**Nitrogen-doped crystals: distance to the site's neighbours, change in volume per atom and density of states near the Fermi level**

We calculate the distance to the site's neighbours, change in volume per atom and density of states near the Fermi level of 9 nitrogen-doped crystals. We use PBE and run the calculations in the unnamed code. The table below shows the results.

```
crystal     crystal structure                     defect  mean distance to neighbours (Å)  change in volume (%)  DOS within 0.4 eV of the Fermi level (states/eV per atom)
La4Se3S                 Pm-3m  N-doped, cell of 32 atoms                             2.73                −1.170                                                      0.596
TiB                      Pnma  N-doped, cell of 32 atoms                             1.75                −1.248                                                      0.505
Ti8C5                    R-3m  N-doped, cell of 26 atoms                             2.15                −0.681                                                      0.491
HfWO4                      Pc  N-doped, cell of 24 atoms                             2.02                 0.365                                                      0.379
NbSiC2                   P3m1  N-doped, cell of 32 atoms                             1.94                −0.654                                                      0.317
Ba2ZrNbO6              P4/mmm  N-doped, cell of 40 atoms                             2.00                 0.096                                                      0.180
Si2GeC                   P3m1  N-doped, cell of 48 atoms                             2.09                 1.043                                                      0.178
ZrHfAl4C5                 R3m  N-doped, cell of 33 atoms                             2.28                −0.410                                                      0.131
Si3GeSn2C4               P3m1  N-doped, cell of 40 atoms                             2.14                 0.273                                                      0.128
```

Crystals with a higher density of states near the Fermi level mostly have a smaller change in volume per atom. N-doped ZrHfAl4C5 has a density of states near the Fermi level of 0.131 states/eV per atom and a change in volume per atom of −0.410 %. N-doped HfWO4 has a higher density of states near the Fermi level, 0.379 states/eV per atom. Its change in volume per atom, 0.365 %, is nonetheless larger. This pair goes against the trend.

N-doped Si2GeC and N-doped Si3GeSn2C4 also break the trend. N-doped Si2GeC has the higher density of states near the Fermi level, 0.178 states/eV per atom against 0.128 states/eV per atom. Yet its change in volume per atom is larger than that of N-doped Si3GeSn2C4, 1.043 % against 0.273 %. At the top of the density of states near the Fermi level scale stands N-doped La4Se3S, with 0.596 states/eV per atom. At the bottom stands N-doped Si3GeSn2C4, with 0.128 states/eV per atom. The density of states near the Fermi level of N-doped Ba2ZrNbO6 is 0.180 states/eV per atom. The density of states near the Fermi level of N-doped Si2GeC is 0.178 states/eV per atom, nearly the same. Yet the change in volume per atom is 0.096 % for N-doped Ba2ZrNbO6 and 1.043 % for N-doped Si2GeC. Group the crystals. Those that contain silicon (3 of them) average 0.208 states/eV per atom in density of states near the Fermi level. The remaining ones average 0.380 states/eV per atom.